Calculations with MACE-MPA-0, run in MACE 0.3.16, supply the transverse speed of sound and shear modulus of the 19 crystals of space group R-3 in the table.

| crystal | transverse speed of sound (km/s) | shear modulus (GPa) |
|---|---|---|
| ScAlO3 | 5.00 | 96.56 |
| CaMgSi2O6 | 4.85 | 73.43 |
| LaYAl2O6 | 4.45 | 114.81 |
| Li2NbSbO6 | 4.32 | 91.58 |
| Li16Nb2P8O | 3.71 | 29.63 |
| IrRu3Se8 | 3.46 | 102.41 |
| Y6MoO12 | 3.43 | 60.39 |
| Zr7Pb2O16 | 3.30 | 70.81 |
| ZrCoO3 | 3.25 | 57.67 |
| MgHfO3 | 3.23 | 73.59 |
| Sc2SnPbO6 | 3.08 | 54.95 |
| LaCd2SbO6 | 2.91 | 56.21 |
| LaZn2SbO6 | 2.81 | 45.68 |
| La2TiPbO6 | 2.40 | 39.17 |
| V6Mo | 2.32 | 37.58 |
| Ba2LaRuO6 | 2.15 | 29.13 |
| PdPt3Sb8 | 2.08 | 42.46 |
| Ni5CuSe6 | 1.65 | 19.76 |
| Bi2TeO6 | 1.39 | 13.84 |

The transverse speed of sound ranges from 1.39 km/s for Bi2TeO6 to 5.00 km/s for ScAlO3. The table shows a tendency for the transverse speed of sound to increase along with the shear modulus. One exception involves LaCd2SbO6 and Li16Nb2P8O. Although LaCd2SbO6 has the higher shear modulus, with 56.21 GPa against 29.63 GPa, its transverse speed of sound of 2.91 km/s is lower than that of Li16Nb2P8O, 3.71 km/s. Another pair runs against the tendency. Although IrRu3Se8 shows the higher shear modulus (102.41 GPa, compared with 73.43 GPa for CaMgSi2O6), its transverse speed of sound of 3.46 km/s is lower than that of CaMgSi2O6 (4.85 km/s). The shear modulus hardly separates Li16Nb2P8O from Ba2LaRuO6, at 29.63 GPa and 29.13 GPa, while the transverse speed of sound does, at 3.71 km/s and 2.15 km/s.